**Crystals that contain osmium compared by Poisson's ratio, Young's modulus and Debye temperature**

Using UPET with PET-OMat-S, we obtained the Poisson's ratio, Young's modulus and Debye temperature of 12 crystals that contain osmium, listed in the table below.

```
crystal	Poisson's ratio	Young's modulus (GPa)	elastic Debye temperature (K)
CrOsW2O12 (Imm2)	0.225	239.6	554.30
Pt2Os (Immm)	0.314	315.8	320.34
Al8FeRuOs2 (Pm)	0.282	209.5	455.85
Lu3ScOs8 (P3m1)	0.376	162.9	244.63
ZrMnCrOs (I-4m2)	0.360	145.6	302.72
Co2Os (C2/c)	0.269	339.6	442.30
LuSc3Os8 (P3m1)	0.377	169.5	265.57
NbOs2 (cubic Laves)	0.359	253.4	318.18
OsO3 (ReO3 type)	0.275	306.3	563.31
Ti8Mn4BeOs3 (Pm-3m)	0.316	198.8	405.28
In12FeOs3 (Amm2)	0.263	124.1	270.91
ZrVMnOs (F-43m)	0.333	208.1	365.10
```

- LuSc3Os8 reaches the highest Poisson's ratio in the table (0.377), while CrOsW2O12 has the lowest (0.225).
- The table shows a tendency for the Poisson's ratio to drop as the Debye temperature rises.
- Ti8Mn4BeOs3 and In12FeOs3 go against this tendency. Ti8Mn4BeOs3 has the higher Debye temperature (405.28 K against 270.91 K), yet its Poisson's ratio, 0.316, is higher than that of In12FeOs3, 0.263.